# A data brief on crystals that contain zirconium: minimum direct gaps

Listed here are 18 crystals that contain zirconium together with their minimum direct gaps. The values come from HSE06@PBE calculations run in GPAW. The structures used here come from an earlier relaxation with PBE+D3(BJ). The mean atomic mass comes from the formula of each crystal rather than from the calculations.

```
crystal           minimum direct gap (eV)  mean atomic mass (u)
ZrHf3Se8 (P-3m1)                     1.11                 104.9
Zr3HfS8 (P-3m1)                      1.73                  59.1
ZrSn4S10 (P-3m1)                     2.36                  59.1
ZrHfSe2S2 (Cm)                       1.31                  82.0
Zr3HfSe6S2 (Pm)                      1.00                  82.5
ZrPtSe2S2 (P3m1)                     1.81                  84.7
ZrI4 (P2/c)                          2.83                 119.8
ZrHf2Se5S (P3m1)                     1.96                  97.2
ZrHfF8 (C222)                        8.47                  42.2
ZrHfTeO3 (Pmm2)                      1.64                  74.2
ZrSnS4 (P3m1)                        2.51                  56.4
ZrS2 (CdI2 type)                     2.57                  51.8
ZrHfSe4 (P2_1/m)                     1.13                  97.6
ZrMo2O8 (P-3m1)                      4.98                  37.4
Zr3SeS5 (P3m1)                       2.08                  57.0
Zr2BrN2Cl (Pmm2)                     3.12                  54.3
Zr2HfSeS5 (P3m1)                     2.08                  66.7
ZrHfO4 (C2/m)                        6.24                  55.6
```

As a rule, the minimum direct gap is smaller where the mean atomic mass is higher, though the trend is not strict. For ZrI4 and Zr3HfS8, the relation is reversed. The mean atomic mass of ZrI4 is higher (119.8 u against 59.1 u), but its minimum direct gap is larger (2.83 eV against 1.73 eV). A similar mean atomic mass does not mean a similar minimum direct gap. For ZrSnS4 and ZrHfO4, the mean atomic mass is 56.4 u and 55.6 u, while the minimum direct gap is 2.51 eV and 6.24 eV.